Calculated lattice parameter c and density of crystals of space group P6_422 that contain silicon

Using the unnamed code with r2SCAN, the lattice parameter c and density were calculated for 7 crystals of space group P6_422 that contain silicon, and the table below gives the values. The mean atomic mass follows from the chemical formula alone and is not a result of the calculations.

\begin{tabular}{lrrr}
\hline
crystal & mean atomic mass (u) & c (Å) & density (g/cm³) \\
\hline
WSi2 & 80.00 & 6.61 & 9.960 \\
TaSi2 & 79.04 & 6.55 & 9.109 \\
HfSi2 & 78.22 & 6.82 & 8.112 \\
NbSi2 & 49.69 & 6.58 & 5.668 \\
CrSi2 & 36.06 & 6.31 & 5.172 \\
VSi2 & 35.70 & 6.32 & 4.746 \\
SiO2 & 20.03 & 5.54 & 2.437 \\
\hline
\end{tabular}

- In most cases, a crystal with a higher density also has a larger lattice parameter c.
- Against this trend, WSi2 has a higher density than HfSi2 (9.960 g/cm³ and 8.112 g/cm³), but a lattice parameter c that is smaller, 6.61 Å as opposed to 6.82 Å.
- At one end of the range lies HfSi2, with a lattice parameter c of 6.82 Å. At the other lies SiO2, with 5.54 Å.